Distance to the site's neighbours and substitution energy across point defects in crystals that contain silver

Each row is one of 8 point defects in crystals that contain silver. The columns give distance to the site's neighbours and substitution energy. Every value was calculated with r2SCAN, using the unnamed plane-wave code.

| crystal | crystal structure | defect | mean distance to neighbours (Å) | substitution energy (eV) |
|---|---|---|---|---|
| Ag4SnBi | F-43m | In-doped, cell of 24 atoms | 3.31 | −0.234 |
| ZrAg5 | P4/mmm | Mg-doped, cell of 24 atoms | 3.00 | −0.159 |
| AgSn2 | fluorite | Al-doped, cell of 24 atoms | 2.77 | 0.108 |
| CdAg2SnSe2S2 | Fmm2 | Br-doped, cell of 32 atoms | 2.90 | 0.329 |
| Ag | fcc | Cu-doped, cell of 27 atoms | 2.86 | 0.425 |
| Al7AgPt5Ru2 | Cm | Ge-doped, cell of 45 atoms | 2.84 | 0.670 |
| AgSbS | Pnma | N-doped, cell of 24 atoms | 2.15 | 2.839 |
| MgInAg2F7 | Imma | Tl-doped, cell of 44 atoms | 2.17 | 3.308 |

For distance to the site's neighbours, In-doped Ag4SnBi leads with 3.31 Å. N-doped AgSbS comes last with 2.15 Å. The trend is negative. A higher substitution energy usually comes with a smaller distance to the site's neighbours. Not every pair fits. For Cu-doped Ag, the substitution energy is 0.425 eV, higher than the 0.108 eV of Al-doped AgSn2. Its distance to the site's neighbours of 2.86 Å is larger than the 2.77 Å of Al-doped AgSn2. Mean distance to the site's neighbours: 2.99 Å for the 3 crystals that contain tin, 2.60 Å for all others.